# Results for mean nearest-neighbour distance, lattice parameter c and density of crystals of space group P-3m1

The table lists the mean nearest-neighbour distance, lattice parameter c and density of 6 crystals of space group P-3m1, as calculated with r2SCAN+D3(BJ) in the unnamed code.

| crystal | mean nearest-neighbour distance (Å) | c (Å) | density (g/cm³) |
|---|---|---|---|
| ZrSi3S8 | 2.353 | 5.8337 | 3.1 |
| La2O3 | 2.432 | 6.0844 | 6.7 |
| Zr3SiS8 | 2.434 | 5.7856 | 3.6 |
| Hf2TeS3 | 2.599 | 6.3230 | 6.4 |
| La2S3 | 2.870 | 7.0899 | 4.7 |
| La2Se3 | 2.989 | 7.4089 | 5.7 |

Where the lattice parameter c is larger, the mean nearest-neighbour distance is mostly larger too. One exception is given by ZrSi3S8, whose lattice parameter c (5.8337 Å) is larger than that of Zr3SiS8 (5.7856 Å) while its mean nearest-neighbour distance (2.353 Å) is smaller than that of Zr3SiS8 (2.434 Å). The largest lattice parameter c in the table is found for La2Se3 (7.4089 Å), the smallest for Zr3SiS8 (5.7856 Å).